The table below lists the elastic constant C11 and Young's modulus of 12 crystals that contain iridium, which I calculated with SevenNet-0 in SevenNet.

| crystal | C11 (GPa) | Young's modulus (GPa) |
|---|---|---|
| Sr2IrSnO6 (P4/mmm) | 252.6 | 168 |
| Ti3Ir3Si2Ge (P-6) | 271.4 | 115 |
| Fe2Ni5Ir (I4/mmm) | 260.2 | 137 |
| Ir3RuO8 (R-3) | 401.7 | 253 |
| NbIr6Mo (P-6m2) | 407.4 | 207 |
| Ca2Ir3O8 (R-3m) | 189.6 | 76 |
| CuIrO3 (R-3c) | 312.5 | 103 |
| VIrO3 (R3c) | 267.2 | 125 |
| Al2RhIr (P4/mmm) | 253.9 | 115 |
| GaIr (CsCl type) | 225.8 | 54 |
| MnAl2Ir (P4/mmm) | 278.4 | 171 |
| Li3IrN (Pm-3m) | 98.8 | 49 |

There is a general tendency for the Young's modulus to be higher when the elastic constant C11 is higher. For CuIrO3 and Sr2IrSnO6, the trend is reversed: CuIrO3 has the higher elastic constant C11 of the two (312.5 GPa and 252.6 GPa), but the Young's modulus of CuIrO3 (103 GPa) is lower than that of Sr2IrSnO6 (168 GPa). Of the crystals in the table, Ir3RuO8 has the highest Young's modulus (253 GPa) and Li3IrN the lowest (49 GPa).